### Density and volume per atom of crystals of four elements

For 13 crystals of four elements, the table reports density and volume per atom as obtained from calculations with PBEsol. These calculations were carried out in the unnamed plane-wave code. Mean atomic masses are fixed by the composition. They do not depend on the calculations.

| crystal | structure | density (g/cm³) | volume per atom (Å³) | mean atomic mass (u) |
|---|---|---|---|---|
| TaNbVO6 | C2/m | 6.944 | 11.181 | 46.75 |
| TiTaNbO6 | C2/m | 6.829 | 11.286 | 46.41 |
| ScGa2InO6 | Cm | 5.655 | 11.606 | 39.52 |
| Al2GaInN4 | I-4 | 5.186 | 11.789 | 36.82 |
| Ti3Al2Mo3C4 | P-3m1 | 6.114 | 12.074 | 44.45 |
| NbCrAlC | P6_3mc | 6.058 | 12.601 | 45.97 |
| La2TiCdO6 | Fm-3m | 6.750 | 13.139 | 53.41 |
| K2NaAlF6 | Fm-3m | 3.003 | 13.389 | 24.22 |
| YIn2Cu3O6 | C2/m | 5.920 | 14.145 | 50.43 |
| Pb3BPO3 | P6_3/mmc | 8.297 | 17.797 | 88.92 |
| Al3Ga2InP6 | Cm | 3.417 | 21.099 | 43.42 |
| TaNbTe4Se4 | P2 | 7.211 | 25.333 | 110.01 |
| SnPb5Se2S4 | P1 | 7.605 | 26.218 | 120.07 |

At 8.297 g/cm³, the density of Pb3BPO3 is the highest in the set. At 3.003 g/cm³, that of K2NaAlF6 is the lowest. Where the mean atomic mass is higher, the density is usually higher as well. A counterexample is found in La2TiCdO6 and TaNbVO6. With 53.41 u against 46.75 u, La2TiCdO6 has the higher mean atomic mass. With 6.750 g/cm³ against 6.944 g/cm³, its density is still lower than that of TaNbVO6. Another exception involves YIn2Cu3O6 and TiTaNbO6. Here YIn2Cu3O6 has a higher mean atomic mass, 50.43 u versus 46.41 u. Its density of 5.920 g/cm³ is still lower than the 6.829 g/cm³ of TiTaNbO6. The atoms of YIn2Cu3O6 are heavier, yet it is the less dense of the two. They take up more room, with a volume per atom of 14.145 Å³ against 11.286 Å³ for TiTaNbO6. This accounts for the difference, since density is mean atomic mass over volume per atom. Crystals that contain aluminium number 5 in this table. Their mean density is 4.756 g/cm³, compared with 6.901 g/cm³ for the others.